# Results for crystals that contain cadmium: band gaps

The values of band gaps shown here for 8 crystals that contain cadmium were obtained from calculations with HSE06@PBE, run in GPAW. The calculations start from structures that had previously been relaxed with PBE. The mean atomic mass depends only on the formula of a crystal and is therefore not part of the calculated results.

| crystal | structure | mean atomic mass (u) | band gap (eV) |
|---|---|---|---|
| ZnCdSnO4 | Pmma | 51.5 | 1.956 |
| MgCd2SnO4 | Pmm2 | 54.0 | 1.514 |
| Ba3CdF8 | Pm-3m | 56.4 | 6.589 |
| CdZnS2 | I-42d | 60.5 | 2.401 |
| ZrCdSeC | P3m1 | 73.7 | 1.645 |
| Cd3HgS4 | Cm | 83.3 | 1.494 |
| Cd2TeSe | R3m | 107.8 | 0.799 |
| Zn2Cd3HgTe6 | P3m1 | 119.5 | 0.955 |

Crystals with a higher mean atomic mass tend to have a smaller band gap, though not in every case. The comparison of Ba3CdF8 with ZnCdSnO4 runs against the tendency: the mean atomic mass of Ba3CdF8 is higher (56.4 u against 51.5 u), whereas its band gap is larger (6.589 eV against 1.956 eV).